## Calculated minimum direct gaps for crystals of space group I-4m2

The following table covers 9 crystals of space group I-4m2. It shows their calculated minimum direct gaps, obtained with HSE06 in VASP. The crystal structures were relaxed beforehand with PBEsol, a different method from the one used for these values. The mean atomic mass is not a calculated result. It follows directly from the formula of each crystal.

| crystal | minimum direct gap (eV) | mean atomic mass (u) |
|---|---|---|
| Ga4InAs5 | 1.1 | 76.83 |
| ZrSi2SnO8 | 4.7 | 32.84 |
| HfSi2SnO8 | 4.6 | 40.11 |
| Be4CdS5 | 3.8 | 30.88 |
| Al3AsP2 | 2.6 | 36.30 |
| Al2BAs3 | 1.6 | 48.26 |
| Mg4CdS5 | 3.8 | 36.99 |
| TiSi2SnO8 | 4.7 | 29.23 |
| ZnCd2SeS2 | 2.1 | 72.22 |

For most crystals here, the minimum direct gap and the mean atomic mass change in opposite directions. A larger minimum direct gap usually comes with a lower mean atomic mass. The tendency does not hold everywhere. Take HfSi2SnO8 and Al3AsP2. The minimum direct gap of HfSi2SnO8 is 4.6 eV and that of Al3AsP2 is 2.6 eV, so HfSi2SnO8 has the larger minimum direct gap. Even so, the mean atomic mass of HfSi2SnO8 is higher than that of Al3AsP2, 40.11 u compared with 36.30 u. These results come from calculations alone. They do not show that all of the crystals can be made, and some have only ever existed on paper.